# Crystals that contain sulfur: calculated band gaps

Calculations with HSE06 in VASP 6.6.1 supply the band gaps of the 10 crystals that contain sulfur gathered in the following table. All structures had first been relaxed with PBEsol. The mean atomic mass is given by the chemical formula alone and was not calculated.

```
crystal        structure  mean atomic mass (u)  band gap (eV)
CoS            rock salt                 45.50           0.00
NaS3N               R-3c                 26.64           0.00
Cr3Ag2TeS6         P-62m                 57.64           0.00
LiNbS3              Amm2                 39.21           0.84
Cd2SeS             P-6m2                 83.96           1.18
ZrS2              Pca2_1                 51.78           1.67
CaLi2ZrS4             Pc                 34.18           2.63
GeSeS         I2_12_12_1                 61.22           2.64
K2S         antifluorite                 36.75           3.43
Li5PS4Cl2           Amm2                 22.07           3.84
```

Here the mean atomic mass and the band gap appear to vary independently of each other.